# Calculated surface energy, band gap and mean nearest-neighbour distance of films that contain arsenic

We report the surface energy, band gap and mean nearest-neighbour distance of 15 films that contain arsenic, calculated at the PBEsol level with GPAW.

| crystal | crystal structure | film | surface energy (J/m²) | band gap (eV) | mean nearest-neighbour distance (Å) |
|---|---|---|---|---|---|
| NbAs(110) | I4_1md | 3.6 Å | 2.000 | 0.0 | 2.541 |
| HfMoAs4(010) | Cm | 8.4 Å | 1.656 | 0.0 | 2.548 |
| ScTaGa2As2(110) | F222 | 4.4 Å | 0.960 | 0.0 | 2.554 |
| In6SbAs5(010) | Cm | 19.6 Å | 0.565 | 0.3 | 2.638 |
| GaInAs2(11-20) | R3m | 4.2 Å | 0.480 | 1.6 | 2.464 |
| CuAgAs2S2(100) | Pmn2_1 | 7.6 Å | 0.432 | 0.0 | 2.279 |
| Mn2As(100) | P4/nmm | 5.3 Å | 1.722 | 0.0 | 2.408 |
| BaGa2As2(010) | P2_1/c | 4.9 Å | 0.746 | 0.6 | 2.559 |
| In3As2P(100) | I-4m2 | 4.3 Å | 0.497 | 1.5 | 2.539 |
| ZrCuSiAs(100) | P4/nmm | 5.5 Å | 1.920 | 0.0 | 2.516 |
| In3SbAsP(100) | Imm2 | 4.4 Å | 0.450 | 1.0 | 2.571 |
| Al2InSbAs2(100) | Imm2 | 4.2 Å | 0.538 | 1.4 | 2.472 |
| In3SbAs2(100) | I-4m2 | 4.4 Å | 0.425 | 1.1 | 2.624 |
| MnAs(100) | Pnma | 8.1 Å | 2.110 | 0.0 | 2.410 |
| Mn2BiAs(11-20) | P-6m2 | 3.8 Å | 0.701 | 0.0 | 2.468 |

On the whole, the data show an inverse tendency, with a smaller band gap mostly found alongside a higher surface energy. Comparing BaGa2As2(010) with CuAgAs2S2(100) illustrates a departure from the trend. With a surface energy of 0.746 J/m² against 0.432 J/m², BaGa2As2(010) might be expected to follow the pattern, yet its band gap of 0.6 eV is larger than the 0.0 eV found for CuAgAs2S2(100).

Despite an almost identical surface energy, at 0.432 J/m² for CuAgAs2S2(100) and 0.425 J/m² for In3SbAs2(100), the two crystals differ markedly in band gap: 0.0 eV against 1.1 eV. A mean surface energy of 0.492 J/m² is obtained for the 6 crystals that contain indium, as opposed to 1.361 J/m² for the rest of the set. Values of the surface energy range from 0.425 J/m² for In3SbAs2(100) to 2.110 J/m² for MnAs(100).